Worked example: band gap, ionisation energy, mean nearest-neighbour distance and electron affinity of films that contain zinc

Using PBEsol as implemented in GPAW, the band gap, ionisation energy, mean nearest-neighbour distance and electron affinity were calculated for 10 films that contain zinc. The results are shown below.

\begin{tabular}{lrrrrrr}
\hline
crystal & crystal structure & film & band gap (eV) & ionisation energy (eV) & mean nearest-neighbour distance (Å) & electron affinity (eV) \\
\hline
MnZnSe2(11-20) & P3m1 & 6.1 Å & 0.4 & 5.00 & 2.42 & 4.6 \\
BaZn2AsP(101) & – & 8 Å, P at the surface & 0.7 & 4.48 & 2.57 & 3.8 \\
ZnSiCS(11-20) & R3m & 8.2 Å & 0.8 & 4.87 & 1.97 & 4.1 \\
KZnP(11-20) & – & 8 Å, K at the surface & 1.4 & 3.85 & 2.54 & 2.4 \\
ZnP2(001) & – & 14 Å, P at the surface & 1.4 & 5.07 & 2.22 & 3.6 \\
ZnCd2Te2Se(010) & Imm2 & 4.4 Å & 1.5 & 5.24 & 2.59 & 3.7 \\
Zn2TeS(11-20) & R3m & 6.1 Å & 1.7 & 5.52 & 2.35 & 3.8 \\
ZnSe(110) & zinc blende & 8.0 Å & 1.9 & 5.70 & 2.39 & 3.8 \\
Zn2HgTe2Se(11-20) & P3m1 & 4.3 Å & 1.9 & 5.41 & 2.51 & 3.5 \\
Ta2ZnO6(100) & P4\_2/mnm & 9.5 Å & 3.2 & 7.72 & 1.91 & 4.5 \\
\hline
\end{tabular}

If we order the crystals by ionisation energy, the band gap mostly increases along the list as well. A case that runs against it is MnZnSe2(11-20), whose ionisation energy of 5.00 eV exceeds the 3.85 eV of KZnP(11-20), while its band gap of 0.4 eV is smaller than the value for KZnP(11-20), 1.4 eV. Of the crystals in the table, Ta2ZnO6(100) has the largest band gap, 3.2 eV, and MnZnSe2(11-20) the smallest, 0.4 eV.